Point defects in crystals that contain carbon: substitution energy and density of states near the Fermi level

This table lists substitution energy and density of states near the Fermi level for 10 point defects in crystals that contain carbon. All values were calculated with r2SCAN in VASP.

```
crystal     crystal structure                      defect  substitution energy (eV)  DOS within 0.4 eV of the Fermi level (states/eV per atom)
Ti6CN5                   C2/m   P-doped, cell of 24 atoms                     4.134                                                       0.40
W2MoC3                  P-6m2   P-doped, cell of 24 atoms                     1.019                                                       0.15
Ti2InC               P6_3/mmc  Mg-doped, cell of 32 atoms                     0.793                                                       0.38
Hf2InC               P6_3/mmc   P-doped, cell of 32 atoms                     0.771                                                       0.28
HfTi3C3N                  R3m  Zr-doped, cell of 32 atoms                     0.334                                                       0.18
Y3SnC                   Pm-3m  In-doped, cell of 40 atoms                     0.267                                                       0.40
Nb2InC               P6_3/mmc   B-doped, cell of 32 atoms                     0.171                                                       0.42
Ti3AlC                  Pm-3m  In-doped, cell of 35 atoms                     0.057                                                       0.65
Si4GeSn2C5                 Pm  In-doped, cell of 24 atoms                    -0.393                                                       0.09
Si5C                    I-4m2  As-doped, cell of 30 atoms                    -1.746                                                       0.12
```

- No clear trend links density of states near the Fermi level and substitution energy in these data.
- The 4 crystals that contain titanium have a mean density of states near the Fermi level of 0.40 states/eV per atom. The others have a mean of 0.24 states/eV per atom.
- The density of states near the Fermi level ranges from 0.09 states/eV per atom for In-doped Si4GeSn2C5 to 0.65 states/eV per atom for In-doped Ti3AlC.

Each defect energy assumes exchange of atoms with the pure elements. No charged defects are considered.